### Worked example: change in volume per atom, distance to the site's neighbours and substitution energy of antimony-doped crystals

For 10 antimony-doped crystals, the change in volume per atom, distance to the site's neighbours and substitution energy are given in the following table. The values were obtained from calculations with SevenNet-l3i5 in SevenNet.

```
crystal,crystal structure,defect,change in volume (%),mean distance to neighbours (Å),substitution energy (eV)
TiSnO4,I-4m2,"Sb-doped, cell of 30 atoms",0.6,2.0466,1.00
SiC,wurtzite,"Sb-doped, cell of 48 atoms",4.0,2.4018,4.98
Ga5InN6,Cm,"Sb-doped, cell of 36 atoms",6.6,2.5194,6.47
Si2Ge3Sn,P3m1,"Sb-doped, cell of 24 atoms",1.8,2.6120,0.49
Si7Sn,I-42m,"Sb-doped, cell of 32 atoms",-0.2,2.6139,0.32
ZnCu2SiSe4,I-4,"Sb-doped, cell of 32 atoms",2.7,2.6382,1.06
Ga7Te10,R32,"Sb-doped, cell of 34 atoms",1.3,2.6393,0.08
GeSn,P3m1,"Sb-doped, cell of 24 atoms",2.2,2.7281,0.21
Mg4Se3S,Pm,"Sb-doped, cell of 32 atoms",2.7,2.7325,2.65
Ti6Sn2B,P-62m,"Sb-doped, cell of 27 atoms",-0.1,2.8238,-0.54
```

In general, the change in volume per atom tends to be larger where the substitution energy is higher. This is a tendency, not a strict rule. An exception to this tendency is formed by Sb-doped TiSnO4 and Sb-doped GeSn. The substitution energy of Sb-doped TiSnO4 is higher (1.00 eV against 0.21 eV), yet its change in volume per atom (0.6 %) is smaller than that of Sb-doped GeSn (2.2 %). A further exception is found for Sb-doped Si7Sn and Sb-doped Ga7Te10. The higher substitution energy is held by Sb-doped Si7Sn (0.32 eV against 0.08 eV), yet its change in volume per atom is smaller: -0.2 % compared with 1.3 % for Sb-doped Ga7Te10. The smallest change in volume per atom in this set, -0.2 %, belongs to Sb-doped Si7Sn, and the largest change in volume per atom, 6.6 %, belongs to Sb-doped Ga5InN6. The table can be split into the 5 crystals that contain tin and the rest. The mean change in volume per atom is 0.9 % for the first group and 3.5 % for the second.

Neutral defects are assumed, and the defect energies are calculated for atoms exchanged with the pure elements.